The following table contains calculated values of defect formation energy and gap between filled and empty levels for 12 tellurium interstitials. The calculations were carried out in VASP with r2SCAN.

| crystal | crystal structure | defect | defect formation energy (eV) | gap between filled and empty levels (eV) |
|---|---|---|---|---|
| Ge4Te3Se | Cm | Te interstitial, cell of 25 atoms | 2.430 | 0.00 |
| AgAuTe4 | P2/c | Te interstitial, cell of 25 atoms | 1.767 | 0.00 |
| Hf2Sn2TeS7 | Cm | Te interstitial, cell of 25 atoms | 1.607 | 0.00 |
| Ba2ZrTe2S2 | I4/mmm | Te interstitial, cell of 36 atoms | 1.562 | 0.44 |
| PbTe | rock salt | Te interstitial, cell of 33 atoms | 2.475 | 0.56 |
| InTlTe2 | I4/mcm | Te interstitial, cell of 33 atoms | 1.727 | 0.58 |
| Cd2TeSe | P-4m2 | Te interstitial, cell of 33 atoms | 1.620 | 0.81 |
| ZnCdTe2 | R3m | Te interstitial, cell of 29 atoms | 1.756 | 1.21 |
| MgTe | NiAs type | Te interstitial, cell of 49 atoms | 4.428 | 1.63 |
| MgCdTe2 | P-4m2 | Te interstitial, cell of 33 atoms | 1.669 | 1.75 |
| MgZn6Te7 | R3m | Te interstitial, cell of 43 atoms | 1.895 | 1.77 |
| Mg8TeSe3S4 | P3m1 | Te interstitial, cell of 49 atoms | 1.989 | 2.24 |

Clearly different values of gap between filled and empty levels are obtained for the Te interstitial in AgAuTe4 (0.00 eV) and the Te interstitial in ZnCdTe2 (1.21 eV), even though their defect formation energy is nearly the same (1.767 eV and 1.756 eV). From these values, no clear connection between defect formation energy and gap between filled and empty levels can be drawn. For the 4 crystals that contain magnesium, the gap between filled and empty levels averages 1.85 eV. The remaining crystals average 0.45 eV.